The numbers below are calculated, not measured: elastic constant C12 and volume per atom for 6 crystals of two elements, obtained with non-SCC DFTB in DFTB+ 25.1.

| crystal | C12 (GPa) | volume per atom (Å³) |
|---|---|---|
| SiO2 (rutile) | 364.68 | 7.5 |
| Si3N4 (P6_3/m) | 275.15 | 10.5 |
| SiO2 (P3_221) | 2.02 | 12.3 |
| SiC (zinc blende) | 101.21 | 10.5 |
| SiC (P6_3mc) | 83.73 | 10.5 |
| SiC (wurtzite) | 83.03 | 10.6 |

On the whole, elastic constant C12 and volume per atom move in opposite directions here. Where the elastic constant C12 is higher, the volume per atom is usually smaller. If you take the 3 entries that contain carbon, their elastic constant C12 averages 89.32 GPa. For the others the average is 213.95 GPa. In this set, SiO2 (rutile) has the highest elastic constant C12, 364.68 GPa, and SiO2 (P3_221) the lowest, 2.02 GPa.